**Films that contain aluminium: mean nearest-neighbour distance, surface energy and minimum direct gap**

For 8 films that contain aluminium, the table lists mean nearest-neighbour distance, surface energy and minimum direct gap as calculated at the LDA level in VASP.

| crystal | crystal structure | film | mean nearest-neighbour distance (Å) | surface energy (J/m²) | minimum direct gap (eV) |
|---|---|---|---|---|---|
| AlGaO3(001) | C2/m | 5.5 Å | 1.89 | 2.111 | 2.397 |
| InAlN2(110) | I-42d | 9.9 Å | 1.91 | 2.106 | 1.238 |
| AlGaPN(11-20) | P3m1 | 5.2 Å | 2.01 | 0.915 | 1.454 |
| Al5AsP4(11-20) | R3m | 3.9 Å | 2.29 | 0.852 | 2.191 |
| AlGa4P5(11-20) | R3m | 5.7 Å | 2.32 | 1.071 | 0.446 |
| Al3AsP2(100) | Imm2 | 7.8 Å | 2.34 | 1.004 | 1.489 |
| Al3GaSbAs3(010) | Cm | 4.1 Å | 2.41 | 0.679 | 1.727 |
| Al2BiAs(11-20) | R3m | 8.4 Å | 2.51 | 0.570 | 1.079 |

Crystals with a higher surface energy mostly have a smaller mean nearest-neighbour distance. AlGa4P5(11-20) and AlGaPN(11-20) go against this: AlGa4P5(11-20) has the higher surface energy of the two (1.071 J/m² against 0.915 J/m²), yet its mean nearest-neighbour distance is larger (2.32 Å against 2.01 Å). Among the 4 entries that contain arsenic, the surface energy averages 0.776 J/m². The remaining crystals average 1.551 J/m².